## On the work function, density of states near the Fermi level and surface energy of films that contain niobium

The following table holds the work function, density of states near the Fermi level and surface energy of 7 films that contain niobium. Each value was obtained from a PBE calculation in Quantum ESPRESSO.

```
crystal           crystal structure    film  work function (eV)  DOS within 0.2 eV of the Fermi level (states/eV per atom)  surface energy (J/m²)
NbCo3(0001)                P6_3/mmc   8.3 Å                 5.0                                                       1.73                    2.7
Ta2NbCo9(0001)                P-3m1  12.6 Å                 4.9                                                       1.35                    2.7
NbW2(010)                      Cmmm   6.8 Å                 4.7                                                       0.93                    3.0
NbV2Si6(001)                   C222   6.4 Å                 4.2                                                       0.97                    2.2
Ta2Nb2CN3(11-20)               P3m1   4.5 Å                 4.0                                                       0.84                    2.9
ZrNbN2(11-20)                 P-6m2   7.7 Å                 3.8                                                       0.66                    2.3
TiNbN2(11-20)                  P3m1   9.6 Å                 3.5                                                       0.54                    1.2
```

The density of states near the Fermi level ranges from 0.54 states/eV per atom for TiNbN2(11-20) to 1.73 states/eV per atom for NbCo3(0001). Crystals with a higher density of states near the Fermi level tend to have a larger work function as well. NbV2Si6(001) and NbW2(010) form an exception. The density of states near the Fermi level of NbV2Si6(001) (0.97 states/eV per atom) is higher than that of NbW2(010) (0.93 states/eV per atom). Even so, the work function of NbV2Si6(001) (4.2 eV) is smaller than that of NbW2(010) (4.7 eV).